Volume per atom and formation energy of crystals of space group C2

This table gives volume per atom and formation energy for 9 crystals of space group C2. They were computed in MACE at the MACE-MPA-0+D3(BJ) level. Mean atomic masses come from the formulas, not from the calculations.

```
crystal        mean atomic mass (u)  volume per atom (Å³)  formation energy (eV/atom)
HfTiI8                          124                  38.5                       -1.19
AlGaCu2Te2Se2                    80                  24.2                       -0.37
InAuP2O6                         47                  14.6                       -1.55
Nb2ZnCdO7                        43                  14.6                       -2.20
InAgP2O6                         38                  13.9                       -1.67
YSc2Al2InN6                      36                  11.0                       -1.33
InCuP2O6                         34                  13.2                       -1.61
SiGe3O8                          31                  14.7                       -2.10
Si3SnO8                          28                  15.1                       -2.62
```

Of all entries, AlGaCu2Te2Se2 has the highest formation energy (-0.37 eV/atom) and Si3SnO8 the lowest (-2.62 eV/atom). The mean atomic mass and the formation energy tend to rise together: a higher mean atomic mass usually goes with a higher formation energy. Nb2ZnCdO7 and InCuP2O6 go against this tendency. The mean atomic mass of Nb2ZnCdO7 is higher (43 u against 34 u), yet its formation energy is lower: -2.20 eV/atom against -1.61 eV/atom. Averaged over the 6 crystals that contain oxygen, the formation energy is -1.96 eV/atom. For the rest it is -0.96 eV/atom.